What follows is a table of mean nearest-neighbour distance, work function and surface energy for 8 films that contain molybdenum, computed with r2SCAN in VASP.

```
crystal          crystal structure    film  mean nearest-neighbour distance (Å)  work function (eV)  surface energy (J/m²)
Pt2Mo(001)                    Immm  12.4 Å                                 2.72                 5.5                  2.465
MoO2(001)                    Fd-3m   4.1 Å                                 1.95                 5.0                  0.362
TaWMo(010)                    Amm2   6.8 Å                                 2.72                 4.8                  3.229
MoB2(10-11)                 P6/mmm   6.1 Å                                 1.90                 4.7                  1.117
W2MoSi4Ge2(010)               C2/m   4.6 Å                                 2.51                 4.7                  2.056
WMoC2(11-20)                 P-6m2   7.2 Å                                 2.12                 4.5                  3.741
HfMo2Si6(001)                 C222  13.0 Å                                 2.52                 4.2                  2.113
Ti3MoN2(010)                  Imm2   8.3 Å                                 2.02                 3.6                  2.004
```

There is a tendency for surface energy and mean nearest-neighbour distance to rise together: where the surface energy is higher, the mean nearest-neighbour distance is usually larger too. Compare WMoC2(11-20) with Pt2Mo(001): WMoC2(11-20) has the higher surface energy, 3.741 J/m² against 2.465 J/m², while its mean nearest-neighbour distance of 2.12 Å is smaller than the 2.72 Å of Pt2Mo(001).